Collected here are 10 point defects in crystals that contain indium together with their maximum shift of a host atom and outward shift of the neighbours, as calculated in VASP 6.6.1 with PBE.

| crystal | crystal structure | defect | max. shift of a host atom (Å) | mean outward shift of neighbours (Å) |
|---|---|---|---|---|
| In3AsP2 | Imm2 | In vacancy (next to 2 As and 2 P), cell of 29 atoms | 0.39 | −0.25 |
| Al3Ga2InN6 | Cm | N vacancy (site 6 of 6), cell of 35 atoms | 0.34 | −0.01 |
| Al2InP3 | P3m1 | Al-on-P antisite (next to 1 Al and 3 In), cell of 24 atoms | 0.28 | 0.10 |
| AlGaInN3 | Cm | Ga vacancy (site 2 of 2), cell of 35 atoms | 0.27 | 0.22 |
| InAlN2 | I-42d | N vacancy, cell of 31 atoms | 0.23 | 0.22 |
| AlIn2AsP2 | P3m1 | Al-on-P antisite (next to 1 Al and 3 In), cell of 24 atoms | 0.21 | 0.10 |
| Ga3In5N8 | P-4 | Ga-on-In antisite (site 1 of 4), cell of 32 atoms | 0.16 | −0.16 |
| Ga2InAs3 | P3m1 | In-on-As antisite (next to 3 Ga and 1 In), cell of 24 atoms | 0.14 | 0.13 |
| ZnIn2GeO6 | R-3 | In-on-Zn antisite, cell of 40 atoms | 0.09 | 0.03 |
| AlIn5As4P2 | Pm | As-on-P antisite (next to 2 Al and 2 In), cell of 24 atoms | 0.07 | 0.06 |

The largest maximum shift of a host atom belongs to the In vacancy in In3AsP2 (0.39 Å) and the smallest to the As-on-P antisite in AlIn5As4P2 (0.07 Å). For these crystals, there is no evident connection between the outward shift of the neighbours and the maximum shift of a host atom.